## Maximum gap near the Fermi level and maximum atomic spin moment of point defects in crystals that contain oxygen

The table below lists the maximum gap near the Fermi level and maximum atomic spin moment of 9 point defects in crystals that contain oxygen. I calculate all values with AM05 in VASP. The structures come from an earlier relaxation with r2SCAN, not with the method used here.

| crystal | crystal structure | defect | max. gap near the Fermi level (eV) | max. spin moment of an atom (μB) |
|---|---|---|---|---|
| Na2MoO4 | spinel | Mo vacancy, cell of 27 atoms | 1.86 | 1.217 |
| ZrSiO4 | I4_1/amd | Ta-doped, cell of 48 atoms | 4.10 | 0.693 |
| RhBO3 | R-3c | Pt-doped, cell of 40 atoms | 0.88 | 0.359 |
| WO3 | Cmcm | H interstitial, cell of 33 atoms | 0.75 | 0.367 |
| TiNiO3 | R-3 | Ga-doped, cell of 40 atoms | 0.58 | 1.427 |
| ScTaO4 | P2/c | Zr-doped, cell of 24 atoms | 3.99 | 0.154 |
| MgZnO2 | Cm | Zn vacancy (site 1 of 4), cell of 31 atoms | 2.06 | 0.420 |
| ScInO3 | R-3 | Sc vacancy, cell of 39 atoms | 2.91 | 0.463 |
| ThHf2O6 | P-31m | Hf interstitial, cell of 28 atoms | 3.25 | 0.650 |

Here the maximum atomic spin moment and the maximum gap near the Fermi level seem unrelated, at least in any way the table makes clear.